**A table of work function and density of states near the Fermi level for films that contain nickel**

The table below lists the work function and density of states near the Fermi level of 17 films that contain nickel. All values were calculated with PBE+rVV10L in VASP. These calculations did not relax the structures themselves. The structures had already been relaxed with PBEsol.

```
crystal            crystal structure                     film  work function (eV)  DOS within 0.2 eV of the Fermi level (states/eV per atom)
MgNi2Sn(110)                 Heusler                    8.6 Å               4.155                                                      0.558
Ni2B(101)                     I4/mcm                    8.0 Å               4.943                                                      0.618
Ni3PdPt2(100)                      –   8 Å, Pt at the surface               5.470                                                      1.473
NiPtSi2(010)                  Pmc2_1                   17.4 Å               4.748                                                      0.423
Fe3Ni5Pd2B10(010)                  –   7 Å, Pd at the surface               4.910                                                      0.421
CaZnNiP2(100)                  I-4m2                    5.8 Å               4.186                                                      0.452
TiNi4Si2Ge(100)                    –   9 Å, Ti at the surface               3.815                                                      0.509
Ni4PdSi5(001)                      –  14 Å, Pd at the surface               4.625                                                      0.333
FeNiB2(010)                        –   7 Å, Fe at the surface               4.782                                                      0.550
LuAlNiRe(110)                  F-43m                    6.7 Å               3.937                                                      0.993
LiNiSeS(11-20)                  P3m1                    6.9 Å               4.882                                                      0.523
Ni4PtSi5(001)                      –  14 Å, Pt at the surface               4.720                                                      0.330
Fe4Ni(100)                         –  12 Å, Fe at the surface               4.240                                                      1.085
NiSi(001)                          –  14 Å, Ni at the surface               4.497                                                      0.399
NiPdSi2(100)                  Pmn2_1                   10.2 Å               4.772                                                      0.382
Ni2BiAs(11-20)                 P-6m2                    7.6 Å               4.561                                                      0.632
NiPtGe2(010)                  P2_1/m                    5.4 Å               4.701                                                      0.519
```

In this table, the work function and the density of states near the Fermi level do not seem to be related in any clear way. The crystal with the largest work function is Ni3PdPt2(100) (5.470 eV), and the one with the smallest work function is TiNi4Si2Ge(100) (3.815 eV). It is instructive to compare CaZnNiP2(100) with Fe4Ni(100). Their work function is almost the same (4.186 eV and 4.240 eV), yet the density of states near the Fermi level is 0.452 states/eV per atom for CaZnNiP2(100) and 1.085 states/eV per atom for Fe4Ni(100).